### Debye temperature, volume per atom and band gap calculated for crystals that contain magnesium

The values in the table were obtained from r2SCAN+D4 calculations in the unnamed plane-wave code and cover the Debye temperature, volume per atom and band gap of 9 crystals that contain magnesium.

| crystal | structure | elastic Debye temperature (K) | volume per atom (Å³) | band gap (eV) |
|---|---|---|---|---|
| MgHg3S4 | P3m1 | 179.7 | 24.92 | 0.45 |
| CaMg2Bi2 | P-3m1 | 231.5 | 29.75 | 1.10 |
| Mg3Zn2CdSe6 | P31m | 241.9 | 25.18 | 2.17 |
| MgZnCd2S4 | Pm | 266.2 | 22.95 | 2.25 |
| CaMg2Sb2 | P-3m1 | 301.3 | 28.12 | 1.18 |
| MgZn3Cd2O6 | P31m | 333.2 | 13.05 | 1.14 |
| MgS2 | R-3m | 352.4 | 20.27 | 1.37 |
| CaMg2As2 | P-3m1 | 402.0 | 23.06 | 1.66 |
| CaMg2N2 | P-3m1 | 741.2 | 12.96 | 2.82 |

A larger volume per atom tended to go with a lower Debye temperature in this set. Against this tendency, CaMg2Sb2 had a larger volume per atom than MgHg3S4 (28.12 Å³ against 24.92 Å³) but a Debye temperature that was higher (301.3 K against 179.7 K). CaMg2N2 gave the highest Debye temperature of all the crystals listed (741.2 K), and MgHg3S4 gave the lowest Debye temperature (179.7 K). For CaMg2As2 402.0 K, CaMg2Sb2 301.3 K, CaMg2Bi2 231.5 K, which differed only in one element taken from further down the same group, the Debye temperature fell at each step. Splitting the table gave a mean Debye temperature of 419.0 K for the 4 crystals that contain calcium and of 274.7 K for the rest.